In CP2K, we ran PBEsol calculations on 12 films with (0001) faces. The table holds the resulting surface energy and mean nearest-neighbour distance.

| crystal | crystal structure | film | surface energy (J/m²) | mean nearest-neighbour distance (Å) |
|---|---|---|---|---|
| In3Cd(0001) | P6_3/mmc | 8.1 Å | 0.42 | 3.26 |
| Hf(0001) | hcp | 10.0 Å | 1.93 | 2.97 |
| LuAl3(0001) | P6_3/mmc | 6.9 Å | 1.34 | 2.80 |
| Ti(0001) | P6/mmm | 13.2 Å | 2.71 | 2.68 |
| Te(0001) | P3_121 | 4.0 Å | 0.62 | 2.64 |
| TaGe2(0001) | P6_222 | 9.0 Å | 1.96 | 2.62 |
| Ru(0001) | hcp | 8.6 Å | 3.08 | 2.59 |
| Rh2S3(0001) | R-3c | 10.6 Å | 1.27 | 2.28 |
| AlN(0001) | P6_3/mmc | 8.4 Å | 1.01 | 1.92 |
| Ga2O3(0001) | R-3c | 9.0 Å | 1.14 | 1.89 |
| GeO2(0001) | P3_221 | 9.5 Å | 0.71 | 1.76 |
| Al2O3(0001) | R-3c | 4.3 Å | 1.95 | 1.75 |

The mean nearest-neighbour distance ranges from 1.75 Å for Al2O3(0001) to 3.26 Å for In3Cd(0001). In this table, the surface energy and the mean nearest-neighbour distance show no clear relation. Compare TaGe2(0001) and Al2O3(0001). Their surface energy is almost equal, at 1.96 J/m² and 1.95 J/m², while the mean nearest-neighbour distance is 2.62 Å for TaGe2(0001) and 1.75 Å for Al2O3(0001).